Mean nearest-neighbour distance and density of crystals of space group Pm that contain selenium

The table lists the mean nearest-neighbour distance and density of 11 crystals of space group Pm that contain selenium, calculated with r2SCAN in VASP 6.6.1.

```
crystal       mean nearest-neighbour distance (Å)  density (g/cm³)
Pb8Te3SeS4                                 3.0570             7.80
Bi5Sb3Se12                                 2.7209             6.65
Sn2Te3Se                                   2.8418             5.97
Ge4Te3Se                                   2.7052             5.77
In3AgSbAsSe2                               2.6635             5.59
TaNbSe5                                    2.5053             5.58
Zn2Cd2TeSeS2                               2.4591             5.12
Zn4TeSeS2                                  2.3947             4.92
MgZnCd2Se4                                 2.5345             4.92
ZnCd3SeS3                                  2.4551             4.85
Mg3ZnSe2S2                                 2.4229             3.18
```

At 7.80 g/cm³, the density of Pb8Te3SeS4 is the highest in the set. Mg3ZnSe2S2 has the lowest, 3.18 g/cm³. A higher density usually goes with a larger mean nearest-neighbour distance in this set. One exception is Zn2Cd2TeSeS2 compared with MgZnCd2Se4. Its density is higher (5.12 g/cm³ against 4.92 g/cm³), while its mean nearest-neighbour distance is smaller (2.4591 Å against 2.5345 Å). Crystals that contain zinc, 5 in all, average 4.60 g/cm³ in density, against 6.23 g/cm³ for the remainder.